The table lists the density, lattice parameter a and formation energy of 21 crystals of space group Pmmm that contain boron, all calculated with PBEsol in VASP 6.6.1.

| crystal | density (g/cm³) | a (Å) | formation energy (eV/atom) |
|---|---|---|---|
| YSc2BN4 | 4.7 | 3.0101 | −1.0234 |
| Hf2TaNbB8 | 10.6 | 3.1057 | −0.9291 |
| Zr2TiMoB8 | 6.2 | 3.0992 | −0.9134 |
| Zr2HfMoB8 | 7.8 | 3.1250 | −0.9028 |
| Zr2NbMoB8 | 6.7 | 3.1155 | −0.8238 |
| Zr2TaMoB8 | 8.0 | 3.1133 | −0.8106 |
| YNbB4 | 6.1 | 3.1502 | −0.7626 |
| YTaB4 | 8.5 | 3.1441 | −0.7492 |
| HfMoB4 | 9.6 | 3.0763 | −0.7217 |
| Zr2MnMoB8 | 6.4 | 3.0930 | −0.6694 |
| YVB4 | 5.2 | 3.1057 | −0.6164 |
| MgTiB4 | 3.6 | 3.0468 | −0.5658 |
| TaMoB4 | 10.0 | 3.0462 | −0.5284 |
| MgScB4 | 3.2 | 3.1084 | −0.5166 |
| Cr3AlB4 | 5.5 | 2.9024 | −0.4927 |
| MgAl3B8 | 3.1 | 3.2657 | −0.1255 |
| In3BP4 | 5.3 | 3.0421 | 0.4354 |
| ZnInB4 | 6.2 | 3.1240 | 0.4374 |
| ZnSnB4 | 6.0 | 3.0940 | 0.4774 |
| CdGeB4 | 6.0 | 3.0953 | 0.5157 |
| YInB2N4 | 5.5 | 3.1290 | 0.7353 |

Knowing the lattice parameter a of a crystal here says little about its density. In the series YVB4 3.1057 Å, YNbB4 3.1502 Å, YTaB4 3.1441 Å, only one element changes, moving down its group, yet the lattice parameter a goes up at some steps and down at others. With almost equal lattice parameters a (3.1057 Å and 3.0940 Å), Hf2TaNbB8 and ZnSnB4 still differ clearly in density, at 10.6 g/cm³ and 6.0 g/cm³. Of all entries, MgAl3B8 shows the largest lattice parameter a and Cr3AlB4 the smallest lattice parameter a.